Below are surface energy, work function and density of states near the Fermi level of 7 films with (111) faces. All values were calculated with PBE using VASP 6.6.1.

```
crystal,crystal structure,film,surface energy (J/m²),work function (eV),DOS within 0.2 eV of the Fermi level (states/eV per atom)
Cu3Pt(111),Cu3Au type,10.8 Å,1.4,5.0,0.4
Au(111),bcc,8.6 Å,0.9,5.0,0.4
PtSn2(111),fluorite,15.1 Å,0.5,4.0,0.5
Sn(111),fcc,11.2 Å,0.3,4.1,0.6
W(111),bcc,10.1 Å,3.5,4.2,0.6
K(111),bcc,13.6 Å,0.1,2.2,0.9
Tb3Al(111),Cu3Au type,5.5 Å,0.9,3.3,4.3
```

Crystals with a higher density of states near the Fermi level mostly have a smaller work function. Compare W(111) with PtSn2(111): density of states near the Fermi level 0.6 states/eV per atom and 0.5 states/eV per atom, work function 4.2 eV and 4.0 eV. Here the higher density of states near the Fermi level comes with the larger work function.